## Calculated minimum direct gap, mean nearest-neighbour distance and electron affinity of films that contain aluminium

For 16 films that contain aluminium, we calculated the minimum direct gap, mean nearest-neighbour distance and electron affinity with PBEsol, using VASP. The results are collected in the table below.

| crystal | crystal structure | film | minimum direct gap (eV) | mean nearest-neighbour distance (Å) | electron affinity (eV) |
|---|---|---|---|---|---|
| Al2Ga4Sb3As3(010) | Cm | 18.8 Å | 0.24 | 2.505 | 4.4 |
| AlGaInAs3(100) | Imm2 | 8.2 Å | 1.10 | 2.477 | 4.1 |
| Al4GaAs5(100) | Imm2 | 8.0 Å | 1.07 | 2.437 | 4.2 |
| AlGaSbP(11-20) | P3m1 | 6.1 Å | 0.74 | 2.421 | 4.7 |
| AlGa2As2P(010) | Imm2 | 5.9 Å | 0.63 | 2.394 | 5.1 |
| Al2Ga2SbAsP2(010) | Cm | 4.0 Å | 1.80 | 2.353 | 3.8 |
| AlP(110) | zinc blende | 7.7 Å | 1.73 | 2.335 | 4.5 |
| AlGa2AsP2(010) | Imm2 | 3.9 Å | 1.82 | 2.309 | 3.7 |
| Sc4AlN5(010) | Immm | 8.9 Å | 0.25 | 2.139 | 3.5 |
| Sc3AlInN5(110) | I4mm | 8.9 Å | 0.82 | 2.113 | 3.1 |
| AlGa2N3(010) | Immm | 6.2 Å | 0.89 | 2.053 | 4.2 |
| ScAlN2(10-10) | R-3m | 3.5 Å | 1.87 | 1.945 | 2.7 |
| InAlN2(100) | Pmn2_1 | 9.9 Å | 1.33 | 1.918 | 4.3 |
| AlGaO3(100) | C2/m | 11.7 Å | 3.12 | 1.844 | 3.7 |
| AlN(11-20) | wurtzite | 6.2 Å | 2.81 | 1.823 | 3.1 |
| Al2O3(11-20) | R3m | 9.1 Å | 3.44 | 1.802 | 3.4 |

- As a rule, though not without exceptions, the crystals with the larger minimum direct gaps show the smaller mean nearest-neighbour distances.
- An example that departs from the trend is AlGaInAs3(100). Its minimum direct gap of 1.10 eV lies above the 0.25 eV of Sc4AlN5(010), yet its mean nearest-neighbour distance is larger: 2.477 Å against 2.139 Å.
- The tendency likewise fails for Al2Ga2SbAsP2(010) and AlGa2N3(010). At 1.80 eV, the minimum direct gap of Al2Ga2SbAsP2(010) is larger than the 0.89 eV of AlGa2N3(010), while its mean nearest-neighbour distance, at 2.353 Å, is larger than that of AlGa2N3(010) (2.053 Å).
- Among these crystals, Al2Ga4Sb3As3(010) has the largest mean nearest-neighbour distance, 2.505 Å, and Al2O3(11-20) the smallest, 1.802 Å.